Lattice parameter c and basal-plane product of resistivity and mean free path of crystals of space group R-3m that contain ruthenium

The table below lists the lattice parameter c and basal-plane product of resistivity and mean free path of 7 crystals of space group R-3m that contain ruthenium, as calculated with r2SCAN in the unnamed code.

| crystal | c (Å) | basal-plane product of resistivity and mean free path (×10⁻¹⁶ Ω m²) |
|---|---|---|
| RhRu | 13.2024 | 3.833 |
| IrRu | 13.2179 | 3.872 |
| RuMo | 13.4346 | 4.213 |
| NiRu | 12.4842 | 4.565 |
| Ru | 19.2958 | 4.622 |
| AgRu | 14.2174 | 4.664 |
| PdRuO2 | 19.2918 | 6.677 |

The lattice parameter c and the basal-plane product of resistivity and mean free path rise together in most cases, though not in every pair of crystals. IrRu departs from this trend. Its lattice parameter c is larger than that of NiRu (13.2179 Å against 12.4842 Å), yet its basal-plane product of resistivity and mean free path is smaller (3.872 ×10⁻¹⁶ Ω m² against 4.565 ×10⁻¹⁶ Ω m²). Within this set, the largest basal-plane product of resistivity and mean free path belongs to PdRuO2 (6.677 ×10⁻¹⁶ Ω m²), while the smallest basal-plane product of resistivity and mean free path is found for RhRu (3.833 ×10⁻¹⁶ Ω m²). For Ru and PdRuO2 the lattice parameter c is practically the same (19.2958 Å and 19.2918 Å), whereas the basal-plane product of resistivity and mean free path is not (4.622 ×10⁻¹⁶ Ω m² and 6.677 ×10⁻¹⁶ Ω m²).